Below are 6 point defects in crystals that contain tantalum with their maximum atomic spin moment and maximum gap near the Fermi level, as calculated in the unnamed plane-wave code with HSEsol. Before these calculations, all structures were relaxed with PBEsol.

| crystal | crystal structure | defect | max. spin moment of an atom (μB) | max. gap near the Fermi level (eV) |
|---|---|---|---|---|
| MgTa2O6 | Pmn2_1 | Ta vacancy, cell of 35 atoms | 0.950 | 2.25 |
| NaLiTaNbO6 | R3 | Nb-on-Na antisite, cell of 40 atoms | 0.816 | 3.89 |
| Ba2ScTaO6 | P4/mmm | Ba vacancy, cell of 29 atoms | 0.342 | 1.78 |
| Ba4Ta2O9 | P6_3/m | Ti-doped, cell of 30 atoms | 0.228 | 4.77 |
| TaAlO4 | C2/m | Cl-doped, cell of 36 atoms | 0.191 | 4.26 |
| Li2TaNbO6 | R3 | Li vacancy (site 1 of 2), cell of 39 atoms | 0.166 | 4.34 |

On the whole, the maximum gap near the Fermi level and the maximum atomic spin moment move in opposite directions: a larger maximum gap near the Fermi level tends to come with a smaller maximum atomic spin moment. The Ta vacancy in MgTa2O6 and the Ba vacancy in Ba2ScTaO6 do not follow this. The maximum gap near the Fermi level of the Ta vacancy in MgTa2O6 is larger (2.25 eV versus 1.78 eV), but its maximum atomic spin moment of 0.950 μB is larger than the 0.342 μB of the Ba vacancy in Ba2ScTaO6.